Calculated values of defect formation energy and maximum shift of a host atom for 7 nitrogen interstitials are collected in the table. All calculations used PET-OMat-S and were run in UPET 0.3.1.

| crystal | crystal structure | defect | defect formation energy (eV) | max. shift of a host atom (Å) |
|---|---|---|---|---|
| Si5GeN8 | R-3m | N interstitial, cell of 29 atoms | 5.2 | 0.5 |
| VB2 | P6/mmm | N interstitial, cell of 25 atoms | 4.8 | 0.2 |
| MnB2 | P6/mmm | N interstitial, cell of 25 atoms | 4.4 | 0.3 |
| YSc2N3 | P-3m1 | N interstitial, cell of 25 atoms | 3.1 | 0.6 |
| W2MoSi4Ge2 | Cm | N interstitial, cell of 28 atoms | 2.6 | 0.2 |
| YSc3AlN5 | Cm | N interstitial, cell of 31 atoms | 1.8 | 0.7 |
| Nb4C3 | R-3m | N interstitial, cell of 29 atoms | −2.2 | 0.0 |

The smallest maximum shift of a host atom, 0.0 Å, belongs to the N interstitial in Nb4C3, and the largest, 0.7 Å, to the N interstitial in YSc3AlN5. Between the defect formation energy and the maximum shift of a host atom of these crystals there is no clear connection. Crystals that contain nitrogen, 3 in number, average 0.6 Å in maximum shift of a host atom, while the remainder average 0.2 Å.

The defects carry no charge, and their energies assume exchange of atoms with the pure elements.